### Films that contain arsenic: calculated ionisation energy, minimum direct gap and electron affinity

For 13 films that contain arsenic, the table reports ionisation energy, minimum direct gap and electron affinity. All entries come from PBE+D3(BJ) calculations run in SIESTA. Before the calculations, each structure was relaxed with PBE.

| crystal | crystal structure | film | ionisation energy (eV) | minimum direct gap (eV) | electron affinity (eV) |
|---|---|---|---|---|---|
| AlGa2As2P(11-20) | P3m1 | 4.0 Å | 5.4 | 2.0 | 3.5 |
| GaIn2As2N(100) | I-4m2 | 4.0 Å | 4.5 | 0.3 | 4.2 |
| Al2Ga3As4P(11-20) | R3m | 4.0 Å | 5.4 | 2.0 | 3.5 |
| In5As3P2(11-20) | R3m | 4.3 Å | 5.1 | 1.9 | 3.3 |
| Al2Ga3As5(11-20) | R3m | 8.1 Å | 5.0 | 1.5 | 3.9 |
| Al4SbAsP2(010) | Cm | 10.1 Å | 5.1 | 0.9 | 4.4 |
| Ga3AlAs4(010) | Cm | 6.1 Å | 5.0 | 0.6 | 4.6 |
| Al3GaAs3P(11-20) | R3m | 8.0 Å | 5.2 | 1.5 | 4.0 |
| AlGa2Sb2As(010) | Imm2 | 8.6 Å | 4.6 | 0.9 | 3.7 |
| Ca4LiGaAs4(010) | Cm | 6.4 Å | 3.2 | 0.5 | 2.8 |
| GaIn2Sb2As(010) | Cm | 6.7 Å | 4.6 | 0.8 | 4.2 |
| InAs(110) | zinc blende | 8.8 Å | 4.9 | 0.9 | 4.0 |
| In4SbAs3(11-20) | P3m1 | 4.4 Å | 5.1 | 1.8 | 3.4 |

Across the table, ionisation energy mostly increases along with minimum direct gap, so a larger minimum direct gap tends to mean a higher ionisation energy. AlGa2Sb2As(010) and Ga3AlAs4(010) run against this tendency: AlGa2Sb2As(010) has the larger minimum direct gap of the two (0.9 eV against 0.6 eV), yet its ionisation energy is lower (4.6 eV against 5.0 eV). Crystals that contain phosphorus, 5 in all, reach a mean minimum direct gap of 1.7 eV. The remaining ones come to 0.9 eV.